In the table that follows, 6 crystals of space group P4/nmm are listed together with their formation energy, density and mean nearest-neighbour distance, as calculated with r2SCAN in VASP.

| crystal | formation energy (eV/atom) | density (g/cm³) | mean nearest-neighbour distance (Å) |
|---|---|---|---|
| BaNaHfBiO6 | -2.486 | 7.50 | 2.222 |
| BaCdPF | -2.052 | 5.53 | 2.676 |
| ZrSiS | -1.364 | 4.90 | 2.611 |
| ZrAgGe2 | -0.394 | 7.92 | 2.760 |
| InAuBi | -0.118 | 10.89 | 2.920 |
| ZnHgSb | 0.054 | 8.27 | 2.900 |

The mean nearest-neighbour distance and the formation energy are broadly related in the same sense, a larger mean nearest-neighbour distance usually going with a higher formation energy. An exception is provided by BaCdPF and ZrSiS. The mean nearest-neighbour distance is larger for BaCdPF, at 2.676 Å compared with 2.611 Å, yet the formation energy of BaCdPF is lower, at -2.052 eV/atom compared with -1.364 eV/atom. Of all entries, the mean nearest-neighbour distance of InAuBi is the largest, with 2.920 Å. The mean nearest-neighbour distance of BaNaHfBiO6 is the smallest, with 2.222 Å.